Calculated density, formation energy and density of states near the Fermi level for crystals of three elements

In this example, SIESTA and PW91 were used to calculate the density, formation energy and density of states near the Fermi level for 19 crystals of three elements, and the results are collected in the table below. The mean atomic mass in the table is not a calculated result. It follows directly from the chemical formula.

| crystal | structure | density (g/cm³) | formation energy (eV/atom) | mean atomic mass (u) | DOS within 0.2 eV of the Fermi level (states/eV per atom) |
|---|---|---|---|---|---|
| Si2Sn2Pb | R3m | 5.31 | 0.2448 | 100.2 | 0.115 |
| SrAl2Si2 | P-3m1 | 2.87 | -0.3628 | 39.6 | 0.128 |
| Mg2CdSb2 | P-3m1 | 4.84 | -0.2082 | 80.9 | 0.188 |
| Al3CuPt | P3m1 | 7.05 | -0.6078 | 67.9 | 0.206 |
| ZrCo2Si6 | Immm | 4.77 | -0.3749 | 42.0 | 0.231 |
| VAlC2 | R-3m | 4.52 | -0.0766 | 25.5 | 0.260 |
| Pd2SiGe | Pmn2_1 | 8.12 | -0.4501 | 78.4 | 0.262 |
| Al3CoCu | P3m1 | 4.70 | -0.4035 | 40.7 | 0.275 |
| La2MnGa6 | Fm-3m | 6.71 | -0.5513 | 83.5 | 0.338 |
| In2TeN | R-3m | 7.17 | 0.2066 | 92.8 | 0.407 |
| Li2MgSb | P6_3/mmc | 2.91 | -0.3512 | 40.0 | 0.471 |
| TiAl2Ag | P4/mmm | 5.31 | -0.3077 | 52.4 | 0.495 |
| Ir2SiGe | Pmn2_1 | 13.11 | -0.4233 | 121.3 | 0.514 |
| Ir4SiGe | P-6m2 | 16.67 | -0.1547 | 144.9 | 0.516 |
| Y2Al3Cd3 | P-6m2 | 5.00 | 0.0255 | 74.5 | 0.567 |
| TiTaAl4 | Amm2 | 5.67 | -0.3045 | 56.1 | 0.576 |
| Mn2PI | P-6m2 | 5.34 | -0.1607 | 66.9 | 0.588 |
| Co3Cu3Sn2 | R-3m | 9.00 | 0.1903 | 75.6 | 0.679 |
| PdIrGe | P4/nmm | 12.67 | -0.2123 | 123.8 | 0.741 |

A first guess might be that formation energy and density of states near the Fermi level go together, but in this table they show no clear relation. With PW91, volumes are usually a little larger than measured ones, so the densities are a little too low.